# Maximum shift of a host atom and defect formation energy of point defects in crystals that contain molybdenum

For 18 point defects in crystals that contain molybdenum, the maximum shift of a host atom and defect formation energy were computed at the SevenNet-l3i5 level with SevenNet. The table gives the results.

| crystal | crystal structure | defect | max. shift of a host atom (Å) | defect formation energy (eV) |
|---|---|---|---|---|
| HfMoN2 | P-6m2 | C interstitial, cell of 37 atoms | 0.73 | 2.583 |
| LaMo6S8 | R-3 | La interstitial, cell of 31 atoms | 0.69 | −0.613 |
| MoGe2 | I4/mmm | C interstitial, cell of 28 atoms | 0.32 | 2.775 |
| MoB2 | R-3m | N interstitial, cell of 25 atoms | 0.31 | 1.921 |
| NbMoN2 | P-6m2 | Nb vacancy, cell of 35 atoms | 0.21 | 0.141 |
| TaMo3N4 | P-6m2 | Mo vacancy (site 2 of 2), cell of 31 atoms | 0.18 | 0.377 |
| GaMo4S8 | F-43m | Mo vacancy, cell of 25 atoms | 0.16 | 3.007 |
| Ti2Mo2C3 | R3m | Ti vacancy (site 2 of 2), cell of 27 atoms | 0.16 | 3.568 |
| TiMo7N8 | P3m1 | H interstitial, cell of 33 atoms | 0.13 | 1.571 |
| Mo4Te4SeS3 | – | Mo vacancy (next to 2 S, 1 Se and 3 Te), sheet, cell of 35 atoms | 0.11 | 2.595 |
| MoSi2 | I4/mmm | H interstitial, cell of 28 atoms | 0.11 | 1.367 |
| TaWMoP3 | P3m1 | Ta-on-W antisite, cell of 24 atoms | 0.10 | −1.067 |
| W2Mo3N5 | P-6m2 | W-on-Mo antisite (site 1 of 2), cell of 40 atoms | 0.07 | 0.473 |
| AlGaMo6 | Pm-3 | Ga vacancy, cell of 31 atoms | 0.06 | 3.216 |
| Li4Fe3MoP4 | Amm2 | Li vacancy (next to 4 Fe and 5 P), cell of 23 atoms | 0.04 | 1.546 |
| VCo2MoSi2 | P-4m2 | V-on-Mo antisite, cell of 24 atoms | 0.04 | −0.300 |
| WMoSi4 | Cmmm | Mo vacancy, cell of 35 atoms | 0.04 | 3.116 |
| Zr2HfMoB8 | Pmmm | Mo-on-Zr antisite (site 1 of 2), cell of 24 atoms | 0.03 | 2.102 |

No crystal in the table exceeds the defect formation energy of the Ti vacancy in Ti2Mo2C3, and none falls below that of the Ta-on-W antisite in TaWMoP3. We find no clear link between the defect formation energy and the maximum shift of a host atom for this set of crystals.

The defects are neutral, and their energies are for atoms exchanged with the pure elements.